### Computed elastic constant C33, longitudinal speed of sound and elastic constant C13 for crystals that contain arsenic

This table contains elastic constant C33, longitudinal speed of sound and elastic constant C13 of 12 crystals that contain arsenic, computed at the SevenNet-l3i5 level with SevenNet.

| crystal | structure | C33 (GPa) | longitudinal speed of sound (km/s) | C13 (GPa) |
|---|---|---|---|---|
| CoHgAsBr | P3m1 | 59 | 2.3 | 16.69 |
| Sr2AsF | P4/mmm | 80 | 4.1 | 16.77 |
| CdSnAs2 | I-42d | 63 | 3.6 | 39.55 |
| Ga5InAs6 | P31m | 102 | 4.2 | 31.03 |
| MgBeGe2As4 | I-4 | 83 | 4.4 | 47.64 |
| Al2AsP | R-3m | 142 | 6.1 | 72.89 |
| Sr2NiCuAs2 | P-6m2 | 81 | 4.2 | 35.66 |
| TiAlAs2 | P-4m2 | 100 | 4.7 | 66.13 |
| NaCuAs | P6_3/mmc | 44 | 3.9 | 18.38 |
| Al6AsN5 | P31m | 301 | 8.8 | 93.13 |
| InAs | wurtzite | 81 | 3.8 | 33.65 |
| In6SbAs2P3 | P-4m2 | 77 | 4.0 | 35.82 |

Of the listed crystals, Al6AsN5 has the highest elastic constant C13, at 93.13 GPa, and CoHgAsBr the lowest, at 16.69 GPa. Crystals with a higher longitudinal speed of sound mostly have a higher elastic constant C13 as well. One exception is given by Sr2AsF and CdSnAs2, with values of longitudinal speed of sound of 4.1 km/s and 3.6 km/s and values of elastic constant C13 of 16.77 GPa and 39.55 GPa. Here the crystal with the higher longitudinal speed of sound, Sr2AsF, has the lower elastic constant C13. A further exception is given by Ga5InAs6 and In6SbAs2P3: the longitudinal speed of sound of Ga5InAs6 is higher (4.2 km/s against 4.0 km/s), yet its elastic constant C13 is lower (31.03 GPa against 35.82 GPa). The mean elastic constant C13 is 77.38 GPa for the 3 crystals that contain aluminium and 30.58 GPa for all others.